Computed net spin moments per atom across crystals of space group P2/m

Here we compare net spin moments per atom for 15 crystals of space group P2/m. The values come from calculations with PBEsol, run in GPAW 26.7.0. The calculations do not give the mean atomic mass. It follows directly from the formula.

```
crystal     mean atomic mass (u)  net moment per atom (μB)
TiV3O8                        27                     0.250
Mn3NiF8                       31                     0.250
HfV3O8                        38                     0.250
NbVS4                         45                     0.160
Nb4MnC2S4                     53                     0.143
Fe5Co2Ni3                     57                     1.735
Fe3Co2Ni                      57                     1.983
Fe7Co5Ni2                     57                     2.056
Fe3Co3Ni2                     58                     1.702
TiTa3O8                       60                     0.052
Fe3Co8Pd                      62                     1.726
FeCoNiPd                      70                     1.371
MnGaSe2I                      82                     0.916
TaVSe5                        90                     0.081
Co4PdPt2Rh                   104                     1.106
```

Knowing the net spin moment per atom of a crystal here does not help predict its mean atomic mass. Group the crystals by whether they contain iron. There are 6 that do, with a mean net spin moment per atom of 1.762 μB. The others have a mean of 0.356 μB. Fe7Co5Ni2 has the largest net spin moment per atom in the table, at 2.056 μB. TiTa3O8 has the smallest net spin moment per atom, at 0.052 μB. Not all of these crystals may be possible to make. The calculations do not settle this, and some exist only on paper.